Here we have 10 crystals of space group I-4, and for each one the table lists the density and band gap, all calculated with PBE in the unnamed code.

| crystal | density (g/cm³) | band gap (eV) |
|---|---|---|
| Hg2SnSe4 | 6.59 | 0.26 |
| Ga2HgTe4 | 5.99 | 0.67 |
| CdCu2GeTe4 | 5.76 | 0.00 |
| In2CuAgSe4 | 5.49 | 0.00 |
| AlGaCu2Se4 | 4.99 | 0.39 |
| Ga2CdSe4 | 4.99 | 1.34 |
| ZrTiSi2O8 | 4.66 | 2.45 |
| SrCaScVO6 | 4.40 | 1.54 |
| K2HgSiSe4 | 4.13 | 1.46 |
| ScPO4 | 1.75 | 5.15 |

If we look down the density column, Hg2SnSe4 has the highest density, 6.59 g/cm³, while ScPO4 has the lowest density, 1.75 g/cm³. Most of the time, the crystal with the higher density is the one with the smaller band gap. One exception is Ga2HgTe4 against In2CuAgSe4: Ga2HgTe4 has the higher density (5.99 g/cm³ against 5.49 g/cm³), yet its band gap is larger, 0.67 eV against 0.00 eV. Split the table into the 3 crystals that contain oxygen and the others, and the mean density is 3.60 g/cm³ for the first group and 5.42 g/cm³ for the second.

Here the method is PBE, which usually gives slightly larger volumes than measured and therefore slightly low densities. These are calculations, so they do not show whether every crystal here can be made. A few exist only on paper.